### Calculated work function, mean nearest-neighbour distance and surface energy of films that contain tellurium

The table below listed the work function, mean nearest-neighbour distance and surface energy of 12 films that contain tellurium, all calculated with PBEsol in VASP.

| crystal | crystal structure | film | work function (eV) | mean nearest-neighbour distance (Å) | surface energy (J/m²) |
|---|---|---|---|---|---|
| Sc2Ni2SnTe(11-20) | R3m | 6.4 Å | 3.9 | 2.5385 | 1.48 |
| ZrTe(11-20) | NiAs type | 5.5 Å | 3.7 | 2.8183 | 1.06 |
| FeTe(11-20) | NiAs type | 6.0 Å | 4.5 | 2.5094 | 0.98 |
| Rh3Te2(100) | Cmcm | 3.7 Å | 4.6 | 2.5136 | 0.71 |
| Pt2Te2SeS(11-20) | P3m1 | 3.9 Å | 4.4 | 2.4335 | 0.68 |
| ReTeS(001) | F-43m | 5.0 Å | 4.8 | 2.4450 | 0.67 |
| TaReTe2S2(110) | Imm2 | 15.3 Å | 4.7 | 2.4791 | 0.59 |
| PtTe(10-10) | NiAs type | 7.3 Å | 4.6 | 2.7419 | 0.47 |
| In2TeSe(11-20) | R-3m | 6.4 Å | 4.5 | 2.8782 | 0.40 |
| MnPdTe2(11-20) | P-3m1 | 4.1 Å | 4.6 | 2.6278 | 0.38 |
| TeSe(100) | C2 | 5.6 Å | 5.5 | 2.7712 | 0.33 |
| Sb2Te3(100) | Immm | 6.5 Å | 4.7 | 2.9634 | 0.29 |

Crystals with a larger work function mostly had a lower surface energy, though the tendency was not strict. One exception was ReTeS(001). Its work function of 4.8 eV was larger than the 4.6 eV of MnPdTe2(11-20), but its surface energy of 0.67 J/m² was higher than the 0.38 J/m² of MnPdTe2(11-20). The work function was largest for TeSe(100) and smallest for ZrTe(11-20), with values of 5.5 eV and 3.7 eV.